Calculated values of surface energy and mean nearest-neighbour distance follow for 7 films with (001) faces that contain ruthenium. Method: SevenNet-0. Program: SevenNet.

```
crystal	crystal structure	film	surface energy (J/m²)	mean nearest-neighbour distance (Å)
RuS2(001)	Pa-3	11.2 Å	0.468	2.233
NiRuSiGe(001)	P2_1/m	19.4 Å	0.972	2.370
RuGe(001)	P2_13	9.7 Å	1.177	2.481
RuSi(001)	P2_13	9.4 Å	1.180	2.401
Fe2Ru(001)	Fmmm	18.7 Å	1.991	2.432
RhRu(001)	C2/m	4.1 Å	2.010	2.552
RhRu2(001)	C2/m	18.4 Å	2.301	2.626
```

RhRu2(001) has the highest surface energy in the table, at 2.301 J/m². RuS2(001) has the lowest, at 0.468 J/m². In most cases, a higher surface energy goes with a larger mean nearest-neighbour distance. The trend fails for RuSi(001) and RuGe(001). Of the two, RuSi(001) has the higher surface energy, at 1.180 J/m² against 1.177 J/m². Yet its mean nearest-neighbour distance of 2.401 Å is smaller than the 2.481 Å of RuGe(001).